**Calculated values of gap between filled and empty levels and distance to the site's neighbours for germanium-doped crystals that contain oxygen**

For 6 germanium-doped crystals that contain oxygen I calculated the gap between filled and empty levels and distance to the site's neighbours with PBEsol, running the calculations in VASP. The results are in the table that follows.

| crystal | crystal structure | defect | gap between filled and empty levels (eV) | mean distance to neighbours (Å) |
|---|---|---|---|---|
| TiSiN2O | Cc | Ge-doped, cell of 30 atoms | 2.509 | 1.813 |
| TiO2 | P4_2/mnm | Ge-doped, cell of 24 atoms | 1.744 | 1.913 |
| NiO | R-3m | Ge-doped, cell of 64 atoms | 0.000 | 2.172 |
| ScZnInO4 | R3m | Ge-doped, cell of 28 atoms | 0.000 | 2.008 |
| NiSb2O4 | P4_2/mbc | Ge-doped, cell of 28 atoms | 0.000 | 1.922 |
| LiCoO2 | R-3m | Ge-doped, cell of 28 atoms | 0.000 | 1.911 |

- On the whole, the distance to the site's neighbours is smaller where the gap between filled and empty levels is larger, though not in every case.
- Compare Ge-doped TiO2 with Ge-doped LiCoO2. Although Ge-doped TiO2 has the larger gap between filled and empty levels, 1.744 eV against 0.000 eV, its distance to the site's neighbours of 1.913 Å is larger than that of Ge-doped LiCoO2, 1.911 Å.
- I find the largest distance to the site's neighbours for Ge-doped NiO, 2.172 Å, and the smallest for Ge-doped TiSiN2O, 1.813 Å.